### Calculated formation energy and mean nearest-neighbour distance for a set of crystals that contain germanium

For 10 crystals that contain germanium, the formation energy and mean nearest-neighbour distance listed in the table are results of calculations carried out with VASP at the PBEsol level.

```
crystal       structure  formation energy (eV/atom)  mean nearest-neighbour distance (Å)
TiCu4GeS6            Cm                      −0.564                                2.247
TiTaSiGe           Pmm2                      −0.401                                2.582
Hf2GePbO6        P4/mmm                      −2.438                                2.200
Cu5Ge2             R-3m                       0.046                                2.435
Hf2SiGeO8           I-4                      −3.003                                1.786
Ni3Pt2Si3Ge2       P3m1                      −0.144                                2.386
HfSi3Ge3C          Pmm2                       0.101                                2.177
GeS2           P4_12_12                      −0.283                                2.212
Si9Ge               R3m                       0.006                                2.356
Si5GeC4            P3m1                      −0.024                                1.935
```

- The largest mean nearest-neighbour distance in the set belongs to TiTaSiGe (2.582 Å), and the smallest to Hf2SiGeO8 (1.786 Å).
- Across the table, the mean nearest-neighbour distance and the formation energy appear largely unrelated.
- A similar mean nearest-neighbour distance does not guarantee a similar formation energy: Hf2GePbO6 and HfSi3Ge3C, with 2.200 Å and 2.177 Å, have formation energies of −2.438 eV/atom and 0.101 eV/atom.